# Elastic constant C11, volume per atom and Poisson's ratio, calculated for crystals of three elements

Using SevenNet-0 in SevenNet 0.13.0, the elastic constant C11, volume per atom and Poisson's ratio were calculated for 13 crystals of three elements, and the results are tabulated below.

| crystal | structure | C11 (GPa) | volume per atom (Å³) | Poisson's ratio |
|---|---|---|---|---|
| ZnSiO3 | R3c | 438 | 8.7 | 0.27 |
| Ni3SO6 | R3 | 302 | 9.3 | 0.33 |
| WMo3N4 | P-6m2 | 496 | 10.2 | 0.37 |
| MgTiO3 | R-3 | 285 | 10.5 | 0.30 |
| Hf6C5N | P-3m1 | 432 | 12.4 | 0.27 |
| ZrMnO3 | R3c | 232 | 12.7 | 0.32 |
| Zr2CO | P6_3/mmc | 322 | 12.8 | 0.33 |
| NbGa10Mo | R-3 | 92 | 16.5 | 0.44 |
| Mg2Ni2Sn | P4/mbm | 128 | 16.6 | 0.39 |
| Sc3C2I | P-3m1 | 211 | 16.7 | 0.27 |
| YFePt4 | P-6m2 | 217 | 17.8 | 0.37 |
| Zr3Hf4Al | P-6m2 | 118 | 22.0 | 0.44 |
| CsGaCl3 | cubic perovskite | 44 | 28.4 | 0.28 |

On the whole, the volume per atom falls as the elastic constant C11 rises. YFePt4 and NbGa10Mo run against this: YFePt4 has the higher elastic constant C11 (217 GPa against 92 GPa), yet its volume per atom is larger, 17.8 Å³ against 16.5 Å³.